Calculations with r2SCAN in the unnamed plane-wave code provided the maximum atomic spin moment and density of states near the Fermi level of the 10 films that contain cobalt listed here. Before these calculations, all structures had been relaxed with PBEsol.

```json
[
  {"crystal": "Al2CoCu(110)", "crystal structure": "–", "film": "10 Å, Al at the surface", "max. spin moment of an atom (μB)": 1.11, "DOS within 0.2 eV of the Fermi level (states/eV per atom)": 0.34},
  {"crystal": "AlFe2Co(110)", "crystal structure": "–", "film": "8 Å, Co at the surface", "max. spin moment of an atom (μB)": 2.99, "DOS within 0.2 eV of the Fermi level (states/eV per atom)": 0.78},
  {"crystal": "Al6Co5Ni4Cu5(110)", "crystal structure": "–", "film": "10 Å, Ni at the surface", "max. spin moment of an atom (μB)": 1.88, "DOS within 0.2 eV of the Fermi level (states/eV per atom)": 0.54},
  {"crystal": "Co2Si(100)", "crystal structure": "Pnma", "film": "4.8 Å", "max. spin moment of an atom (μB)": 1.83, "DOS within 0.2 eV of the Fermi level (states/eV per atom)": 0.70},
  {"crystal": "MnAl2Co(110)", "crystal structure": "P4/mmm", "film": "7.9 Å", "max. spin moment of an atom (μB)": 3.41, "DOS within 0.2 eV of the Fermi level (states/eV per atom)": 0.45},
  {"crystal": "In2CoNi(110)", "crystal structure": "P4/mmm", "film": "6.6 Å", "max. spin moment of an atom (μB)": 1.41, "DOS within 0.2 eV of the Fermi level (states/eV per atom)": 0.81},
  {"crystal": "AlCo(001)", "crystal structure": "C2/m", "film": "3.9 Å", "max. spin moment of an atom (μB)": 1.42, "DOS within 0.2 eV of the Fermi level (states/eV per atom)": 0.76},
  {"crystal": "CoCu2(110)", "crystal structure": "I4/mmm", "film": "5.2 Å", "max. spin moment of an atom (μB)": 1.97, "DOS within 0.2 eV of the Fermi level (states/eV per atom)": 0.40},
  {"crystal": "MnAlGaCo(110)", "crystal structure": "–", "film": "8 Å, Ga at the surface", "max. spin moment of an atom (μB)": 3.51, "DOS within 0.2 eV of the Fermi level (states/eV per atom)": 0.46},
  {"crystal": "CoRh(10-11)", "crystal structure": "R-3m", "film": "9.0 Å", "max. spin moment of an atom (μB)": 2.16, "DOS within 0.2 eV of the Fermi level (states/eV per atom)": 1.18}
]
```

In this table, the maximum atomic spin moment and the density of states near the Fermi level show no clear relation. In this set, Al2CoCu(110) has the smallest maximum atomic spin moment, 1.11 μB, and MnAlGaCo(110) the largest, 3.51 μB.